This page lists the surface energy and mean nearest-neighbour distance of 7 films with (100) faces. I calculated all values with PBE in GPAW.

| crystal | crystal structure | film | surface energy (J/m²) | mean nearest-neighbour distance (Å) |
|---|---|---|---|---|
| TaAs(100) | I4_1md | 5.2 Å | 2.283 | 2.582 |
| ZnCu2(100) | C2/m | 7.9 Å | 1.260 | 2.522 |
| ZrTe(100) | Pnma | 3.7 Å | 1.218 | 2.889 |
| SrAl4(100) | I4/mmm | 4.5 Å | 0.848 | 2.832 |
| AlGa4Sb5(100) | Imm2 | 6.6 Å | 0.499 | 2.683 |
| TiO2(100) | C2/m | 5.9 Å | 0.377 | 1.855 |
| TiBrCl(100) | P4/nmm | 11.5 Å | 0.102 | 2.609 |

In this set, mean nearest-neighbour distance and surface energy do not seem to be related in any clear way. TaAs(100) and TiBrCl(100) are close in mean nearest-neighbour distance, at 2.582 Å and 2.609 Å, yet their surface energies are 2.283 J/m² and 0.102 J/m². The largest mean nearest-neighbour distance in the table belongs to ZrTe(100) (2.889 Å), the smallest to TiO2(100) (1.855 Å).